For 11 crystals of four elements, rVV10 calculations in Quantum ESPRESSO 7.5 yield the band gaps shown in the table. The calculations do not produce the mean atomic mass. The formula determines it.

\begin{tabular}{lrr}
\hline
crystal & mean atomic mass (u) & band gap (eV) \\
\hline
ScAl2InN4 (P-42m) & 33.72 & 2.120 \\
GaAsP2S6 (R3) & 39.90 & 0.917 \\
In3GeSbS7 (P3m1) & 63.61 & 0.499 \\
Ge4TeSeS2 (Pm) & 70.15 & 0.719 \\
Sc2GeTe2Se2 (R-3m) & 82.24 & 0.000 \\
Ge2Sn2Te3S3 (P2\_1) & 86.17 & 0.316 \\
PbAs2Te2O2 (R-3m) & 92.03 & 0.474 \\
GeSb2Te2Se2 (R-3m) & 104.18 & 0.000 \\
ScInGe2Te5 (P3m1) & 104.78 & 0.000 \\
TlSbTeSe (Pmm2) & 133.18 & 0.000 \\
GeBi3SbTe7 (P3m1) & 142.88 & 0.316 \\
\hline
\end{tabular}

In general, where the band gap is larger, the mean atomic mass is lower. GeBi3SbTe7 and Sc2GeTe2Se2 go the other way. GeBi3SbTe7 has the larger band gap, 0.316 eV against 0.000 eV, and still its mean atomic mass is higher, 142.88 u against 82.24 u. The 8 crystals that contain tellurium have a mean band gap of 0.228 eV, the others 1.179 eV.